# Computed Fermi velocity, net spin moment per atom and density of states near the Fermi level for crystals that contain iridium

Listed here are the Fermi velocity, net spin moment per atom and density of states near the Fermi level of 7 crystals that contain iridium. Each value was computed with LDA in FLEUR MaX-R8.1. The structures were not relaxed with the method used here. They were relaxed with PBEsol first.

```
crystal,mean Fermi velocity (×10⁵ m/s),net moment per atom (μB),DOS within 0.2 eV of the Fermi level (states/eV per atom)
Ni3Ir (Pmm2),1.61,0.32,1.9
Co3Ir (Pmm2),2.47,1.03,1.3
CoIr2 (CdI2 type),4.52,0.44,1.1
TiCoNiIr (Pmmm),2.82,0.07,1.0
TaCoNiIr (Pmmm),2.31,0.00,0.9
NbCoNiIr (Pmmm),2.41,0.00,0.9
Al2CoIr (P4/mmm),3.39,0.00,0.4
```

The mean net spin moment per atom is 0.10 μB for the 4 crystals that contain nickel and 0.49 μB for the rest. In general, the higher the density of states near the Fermi level, the larger the net spin moment per atom. Compare Ni3Ir and Co3Ir. The density of states near the Fermi level is higher for Ni3Ir (1.9 states/eV per atom) than for Co3Ir (1.3 states/eV per atom). The net spin moment per atom is smaller for Ni3Ir (0.32 μB) than for Co3Ir (1.03 μB).